Results: distance to the site's neighbours, substitution energy and change in volume per atom for point defects in crystals that contain nitrogen

Below are the distance to the site's neighbours, substitution energy and change in volume per atom for 14 point defects in crystals that contain nitrogen. All values are my own calculations, done with PET-OMAD-S in UPET 0.3.1.

| crystal | crystal structure | defect | mean distance to neighbours (Å) | substitution energy (eV) | change in volume (%) |
|---|---|---|---|---|---|
| Sc2GaInN4 | P3m1 | Si-doped, cell of 32 atoms | 1.832 | -1.1 | -1.03 |
| Ta2NbN3 | R32 | Zr-doped, cell of 24 atoms | 2.263 | -0.6 | 1.01 |
| TaNbN2 | P-6 | Zr-doped, cell of 36 atoms | 2.097 | -0.6 | 0.52 |
| TiNbCN | P4/mmm | Ta-doped, cell of 32 atoms | 2.159 | -0.2 | -0.06 |
| Ca4In2N | I4_1/amd | Se-doped, cell of 28 atoms | 2.746 | -0.1 | 5.85 |
| GaIn3N4 | P3m1 | Mg-doped, cell of 32 atoms | 2.130 | 0.0 | 0.75 |
| Hf2NbN3 | P-3m1 | Ta-doped, cell of 24 atoms | 2.196 | 0.1 | -0.13 |
| TaW7N8 | Pm | Bi-doped, cell of 32 atoms | 2.867 | 1.0 | 13.61 |
| ZrTi2N3 | Immm | Nb-doped, cell of 30 atoms | 2.186 | 1.2 | -0.88 |
| Zr3NbC2N2 | R-3m | Mo-doped, cell of 32 atoms | 2.245 | 1.5 | -0.50 |
| ZrHf2TiN4 | P2/m | W-doped, cell of 32 atoms | 2.237 | 3.7 | 0.16 |
| LiZnN | half-Heusler | Hg-doped, cell of 48 atoms | 2.333 | 4.8 | 4.15 |
| HfN | rock salt | Au-doped, cell of 54 atoms | 2.409 | 6.1 | 0.80 |
| TaW2N3 | R32 | Bi-doped, +2% biaxial strain in the (0001) plane, cell of 24 atoms | 2.428 | 6.3 | 2.85 |

The change in volume per atom ranges from -1.03 % for Si-doped Sc2GaInN4 to 13.61 % for Bi-doped TaW7N8. On the whole, the change in volume per atom is larger where the distance to the site's neighbours is larger. Mo-doped Zr3NbC2N2 and Mg-doped GaIn3N4 go against this. Mo-doped Zr3NbC2N2 has the larger distance to the site's neighbours of the two, 2.245 Å compared with 2.130 Å, but its change in volume per atom, -0.50 %, is smaller than the 0.75 % of Mg-doped GaIn3N4. The 4 crystals that contain tantalum have a mean change in volume per atom of 4.50 %, the others one of 0.91 %. All defects here are neutral. Energies refer to atoms exchanged with the pure elements.